**Computed volume per atom, minimum direct gap, density and formation energy for a set of crystals of space group Pmm2**

We calculated the volume per atom, minimum direct gap, density and formation energy of 10 crystals of space group Pmm2 with PBE, using VASP 6.6.1, and collect the results in the table below.

| crystal | volume per atom (Å³) | minimum direct gap (eV) | density (g/cm³) | formation energy (eV/atom) |
|---|---|---|---|---|
| In6AsP5 | 26.9 | 0.2 | 4.719 | -0.231 |
| Zn2Hg2SeS3 | 24.2 | 0.3 | 6.061 | -0.436 |
| Al4SbAs2P | 24.3 | 0.8 | 3.503 | -0.414 |
| Al3InAs2P2 | 23.5 | 1.3 | 3.605 | -0.458 |
| CaZnAsI | 36.4 | 1.6 | 3.502 | -0.755 |
| Sr2ScTaO6 | 13.7 | 1.7 | 6.035 | -3.147 |
| TaPb2BiO6 | 17.7 | 1.9 | 8.460 | -1.712 |
| NaLiTa2O6 | 12.7 | 2.3 | 6.384 | -2.663 |
| Sr2ZrSnO6 | 14.2 | 2.7 | 5.612 | -2.736 |
| Ca2TiSnO6 | 13.1 | 3.2 | 4.354 | -2.605 |

Among the crystals considered, CaZnAsI has the largest volume per atom (36.4 Å³), whereas NaLiTa2O6 has the smallest volume per atom (12.7 Å³). In general, the formation energy increases with the volume per atom, so that a larger volume per atom mostly goes along with a higher formation energy.

This trend is not without exceptions. CaZnAsI has a larger volume per atom than Zn2Hg2SeS3 (36.4 Å³ against 24.2 Å³), yet its formation energy is lower (-0.755 eV/atom against -0.436 eV/atom). Averaged over the 5 crystals that contain oxygen, the volume per atom is 14.3 Å³, against 27.1 Å³ for the others.